**Crystals of three elements: Poisson's ratio, density, transverse speed of sound and Young's modulus**

Listed below are 8 crystals of three elements with their Poisson's ratio, density, transverse speed of sound and Young's modulus. The values were calculated in SIESTA at the PBE level.

```
crystal	structure	Poisson's ratio	density (g/cm³)	transverse speed of sound (km/s)	Young's modulus (GPa)
HgCdTe2	P-4m2	0.336	6.587	1.5	41
ZnCdO2	P3m1	0.432	5.984	1.6	45
Cd2SnO4	Imma	0.352	6.509	2.4	102
HfSO	P2_13	0.321	8.111	2.7	154
ZnCdO2	R-3m	0.326	7.467	2.9	166
AlIn3N4	P3m1	0.304	5.917	3.1	149
ScInO3	R3c	0.316	5.426	3.5	175
Sc3InC	Pm-3m	0.173	4.582	4.2	192
```

Crystals with a higher transverse speed of sound mostly had a lower Poisson's ratio. The tendency did not hold for ZnCdO2 (P3m1) and HgCdTe2. ZnCdO2 (P3m1) had a transverse speed of sound of 1.6 km/s and a Poisson's ratio of 0.432, while HgCdTe2 had 1.5 km/s and 0.336, so the higher transverse speed of sound came with the higher Poisson's ratio. A mean Poisson's ratio of 0.264 was found for the 3 crystals that contain indium, compared with 0.353 for the remaining ones. The calculated Poisson's ratio was highest for ZnCdO2 (P3m1) (0.432) and lowest for Sc3InC (0.173).

PBE usually gives volumes slightly larger than measured, and so densities slightly too low.